### Fermi velocity, density of states near the Fermi level and volume per atom of crystals that contain platinum, computed values

Listed here are 8 crystals that contain platinum together with their Fermi velocity, density of states near the Fermi level and volume per atom, which were computed with r2SCAN+D3(BJ)-ATM using the unnamed plane-wave code. The mean atomic mass needs no calculation of the crystal and is obtained from the formula alone.

```
crystal,structure,mean Fermi velocity (×10⁵ m/s),mean atomic mass (u),DOS within 0.2 eV of the Fermi level (states/eV per atom),volume per atom (Å³)
PtTeSe,P3m1,4.9,133.88,0.276,22.8
MgTaPt2,P4/mmm,6.7,148.85,0.361,15.7
MgNbPt2,P4/mmm,6.3,126.84,0.366,15.7
Au2Pt,Immm,8.5,196.34,0.368,16.6
PtRu2,Immm,5.1,132.41,0.771,14.0
PtRh2,Immm,4.1,133.63,1.540,14.2
PdPt,P4/mmm,3.5,150.75,1.709,15.0
PdPt2,I4/mmm,3.5,165.53,1.799,15.0
```

Of all the crystals in the table, PtTeSe shows the largest volume per atom (22.8 Å³) and PtRu2 the smallest (14.0 Å³). There is a general tendency for the volume per atom to be smaller in crystals whose density of states near the Fermi level is higher. PdPt2 and PtRu2 go against this: PdPt2 has the higher density of states near the Fermi level of the two (1.799 states/eV per atom against 0.771 states/eV per atom), yet its volume per atom is larger (15.0 Å³ against 14.0 Å³).